# Table of electron affinity, minimum direct gap and ionisation energy for films with (11-20) faces that contain nitrogen

Listed are 9 films with (11-20) faces that contain nitrogen with their electron affinity, minimum direct gap and ionisation energy, as calculated by r2SCAN in the unnamed plane-wave code. The geometries were taken from an earlier relaxation with PBEsol.

| crystal | crystal structure | film | electron affinity (eV) | minimum direct gap (eV) | ionisation energy (eV) |
|---|---|---|---|---|---|
| In5As3N2(11-20) | R3m | 7.9 Å | 4.520 | 0.620 | 5.1 |
| In4As2PN(11-20) | R3m | 6.1 Å | 4.401 | 0.922 | 5.2 |
| Ga2AsN(11-20) | R3m | 7.1 Å | 4.335 | 0.812 | 5.1 |
| In2AsN(11-20) | R3m | 3.9 Å | 3.822 | 1.792 | 5.4 |
| Sc3InN4(11-20) | R-3m | 6.4 Å | 2.860 | 1.329 | 4.1 |
| YScInN3(11-20) | P3m1 | 10.0 Å | 2.490 | 1.278 | 3.8 |
| ScAl2InN4(11-20) | P3m1 | 5.0 Å | 3.341 | 1.605 | 4.9 |
| GaIn3N4(11-20) | R3m | 5.2 Å | 4.509 | 0.746 | 5.3 |
| AlGa4P2N3(11-20) | R3m | 6.8 Å | 3.844 | 1.636 | 5.5 |

The electron affinity is largest for In5As3N2(11-20), with 4.520 eV, and smallest for YScInN3(11-20), with 2.490 eV. On the whole, the minimum direct gap is smaller where the electron affinity is larger, although the tendency is not strict.

An exception is seen for In2AsN(11-20) and YScInN3(11-20): In2AsN(11-20) has the larger electron affinity of the two (3.822 eV against 2.490 eV), yet its minimum direct gap is larger (1.792 eV against 1.278 eV). Likewise, the tendency is not followed by AlGa4P2N3(11-20) and Sc3InN4(11-20). A larger electron affinity is found for AlGa4P2N3(11-20) than for Sc3InN4(11-20) (3.844 eV and 2.860 eV, respectively), while the minimum direct gap of AlGa4P2N3(11-20), at 1.636 eV, is larger than that of Sc3InN4(11-20), at 1.329 eV. Averaged over the 3 crystals that contain scandium, the electron affinity is 2.897 eV. For the remaining crystals the average is 4.239 eV.